## Calculated refractive index at 589 nm, band gap and extinction coefficient at 193 nm of crystals of four elements

Table 1 gives calculated values of refractive index at 589 nm, band gap and extinction coefficient at 193 nm for 8 crystals of four elements. The calculations used SCAN+rVV10 and were run in VASP. The geometries used here come from an earlier relaxation with r2SCAN. Unlike the other columns, the mean atomic mass comes from the formula alone.

| crystal | structure | mean atomic mass (u) | refractive index at 589 nm | band gap (eV) | extinction coefficient at 193 nm |
|---|---|---|---|---|---|
| GaCd2AgO4 | Ama2 | 58.3 | 2.0 | 0.00 | 0.7 |
| GaCd2AgO4 | I-42m | 58.3 | 2.0 | 0.00 | 0.6 |
| CuCNO | P6_3mc | 26.4 | 2.2 | 1.61 | 1.0 |
| CuCSN | P6_3mc | 30.4 | 2.4 | 2.16 | 0.7 |
| CuSeCN | P6_3mc | 42.1 | 2.5 | 2.01 | 0.7 |
| CuTeCN | P6_3mc | 54.3 | 2.6 | 1.50 | 1.1 |
| CaAg2SiS4 | I222 | 51.5 | 2.8 | 0.82 | 1.7 |
| CaAu2SiS4 | I222 | 73.8 | 2.8 | 1.39 | 1.6 |

The extinction coefficient at 193 nm ranges from 0.6 for GaCd2AgO4 (I-42m) to 1.7 for CaAg2SiS4. Crystals with a higher extinction coefficient at 193 nm tend to have a higher refractive index at 589 nm. The trend does not hold for CuCNO relative to CuSeCN. The extinction coefficient at 193 nm is higher for CuCNO (1.0) than for CuSeCN (0.7). The refractive index at 589 nm of CuCNO (2.2) is nonetheless lower than that of CuSeCN (2.5). The mean extinction coefficient at 193 nm is 1.3 over the 3 crystals that contain sulfur. Over all other crystals it is 0.8.